Using PBE within GPAW, we calculated the density of states near the Fermi level, mean nearest-neighbour distance, surface energy and work function of 11 films that contain nickel. The results are collected in the table.

```
crystal          crystal structure    film  DOS within 0.2 eV of the Fermi level (states/eV per atom)  mean nearest-neighbour distance (Å)  surface energy (J/m²)  work function (eV)
NbNiSi(101)               P4_2/mmc   9.9 Å                                                        1.0                                 2.36                  1.585                 3.4
AlNi(001)                     Pmmn  15.3 Å                                                        0.6                                 2.45                  1.206                 3.9
Al3Ni(111)              Cu3Au type  11.1 Å                                                        0.4                                 2.61                  0.622                 4.1
NiPdBi2(10-10)               P-3m1  14.7 Å                                                        0.7                                 2.72                  0.639                 4.2
CoNiGe2(010)                Pmc2_1   5.9 Å                                                        0.5                                 2.31                  1.807                 4.3
ZrNiGe2(100)                Pmn2_1   3.9 Å                                                        0.6                                 2.51                  1.161                 4.4
NiPd2IrGe2(001)              P-4m2  12.9 Å                                                        0.5                                 2.50                  1.160                 4.6
Ni2SiGe(010)                Pmn2_1   5.4 Å                                                        0.8                                 2.35                  1.603                 4.7
NiSi(110)                     Pmmn   8.9 Å                                                        0.3                                 2.32                  0.908                 4.8
Ni2B(101)                   I4/mcm   8.1 Å                                                        0.6                                 2.05                  2.247                 4.8
VNi2(110)                     Immm  10.3 Å                                                        1.0                                 2.46                  2.236                 4.9
```

Of all entries, NiPdBi2(10-10) shows the largest mean nearest-neighbour distance, 2.72 Å, whereas the mean nearest-neighbour distance of Ni2B(101), 2.05 Å, is the smallest. In general, the mean nearest-neighbour distance is smaller where the surface energy is higher, although the relation is not strict.

One departure from the trend concerns VNi2(110) and NiSi(110): the surface energy of VNi2(110) is higher (2.236 J/m² versus 0.908 J/m²), yet its mean nearest-neighbour distance (2.46 Å) is larger than that of NiSi(110) (2.32 Å). A similar surface energy does not imply a similar mean nearest-neighbour distance, as the case of Ni2B(101) (2.247 J/m², 2.05 Å) and VNi2(110) (2.236 J/m², 2.46 Å) shows.